Using SIESTA with PBEsol, I obtained density of states near the Fermi level and work function for 8 films with (010) faces. These are listed in the table. For the structures, I used those obtained earlier by relaxation with LDA.

| crystal | crystal structure | film | DOS within 0.2 eV of the Fermi level (states/eV per atom) | work function (eV) |
|---|---|---|---|---|
| Ti2CoCu(010) | P2_1/m | 6.0 Å | 0.8 | 3.0 |
| CaHfPt2(010) | Amm2 | 10.1 Å | 0.6 | 3.0 |
| ScCoSi(010) | Pnma | 7.9 Å | 0.9 | 3.9 |
| InSb(010) | Pmmn | 11.7 Å | 0.4 | 4.3 |
| TiMo(010) | Cmmm | 9.2 Å | 1.0 | 4.3 |
| ZrAs2(010) | Pnma | 5.5 Å | 0.5 | 4.3 |
| Fe3CoNiPd(010) | Amm2 | 5.3 Å | 1.0 | 4.6 |
| NiMo2B2(010) | Immm | 6.7 Å | 0.5 | 5.0 |

The mean density of states near the Fermi level is 0.9 states/eV per atom for the 3 crystals that contain cobalt and 0.6 states/eV per atom for those that do not. No clear connection between the work function and the density of states near the Fermi level shows up in these results.